The table lists the volume per atom and density of 8 crystals that contain nitrogen, calculated with PBEsol in SIESTA 5.4.2. The mean atomic mass is given by the composition alone and requires no calculation of the crystal.

```
crystal           volume per atom (Å³)  density (g/cm³)  mean atomic mass (u)
MoN (NiAs type)                  9.863            9.256                  55.0
WMoN2 (Amm2)                    10.062           12.699                  77.0
NbN (rock salt)                 10.581            8.389                  53.5
Zr3HfNbN5 (Imm2)                11.515            8.870                  61.5
Zr4HfN5 (I4/mmm)                11.788            8.641                  61.3
In2CN (R-3m)                    13.277            7.994                  63.9
Al3AsN2 (I-4m2)                 13.855            3.673                  30.6
BaZrN2 (P4/nmm)                 17.975            5.925                  64.1
```

In most pairs of crystals, the one whose density is higher has the smaller volume per atom. One departure from the trend concerns WMoN2 and MoN. The density is 12.699 g/cm³ for WMoN2 and 9.256 g/cm³ for MoN, while the volume per atom is 10.062 Å³ and 9.863 Å³ respectively, so the volume per atom of WMoN2 is larger. Density is mean atomic mass divided by volume per atom, so the heavier atoms of WMoN2, at 77.0 u on average against 55.0 u for MoN, make it the denser of the two despite its larger volume per atom. Of all entries, the largest volume per atom belongs to BaZrN2 (17.975 Å³) and the smallest volume per atom to MoN (9.863 Å³).